# Computed values of effective electron mass and minimum direct gap for crystals of three elements

For 10 crystals of three elements, the effective electron mass and minimum direct gap were obtained from PBEsol calculations carried out with SIESTA, and the results are collected in the following table.

```
crystal   structure  electron mass (mₑ)  minimum direct gap (eV)
SiGe3O8          C2                 0.6                      3.8
YOF            R-3m                 1.3                      5.0
In2Ge2O7      Fd-3m                 0.2                      1.3
K2HfF6         C2/c                 3.4                      6.6
Al5In3N8       P3m1                 0.2                      0.5
Be3PbO4       P-62c                 1.6                      3.4
Al7InN8          Cm                 0.3                      2.8
Na2GeO3      Cmc2_1                 0.4                      3.2
NaTaN2         R-3m                 0.6                      1.9
ScAgO2         R-3m                 0.6                      2.8
```

As a rule, those crystals whose effective electron mass is larger also have a minimum direct gap that is larger. Not every crystal fits. NaTaN2 has a larger effective electron mass than Na2GeO3 (0.6 mₑ against 0.4 mₑ), but a smaller minimum direct gap (1.9 eV against 3.2 eV). A mean effective electron mass of 0.2 mₑ is found for the 3 entries that contain indium, against 1.2 mₑ for the rest of the table.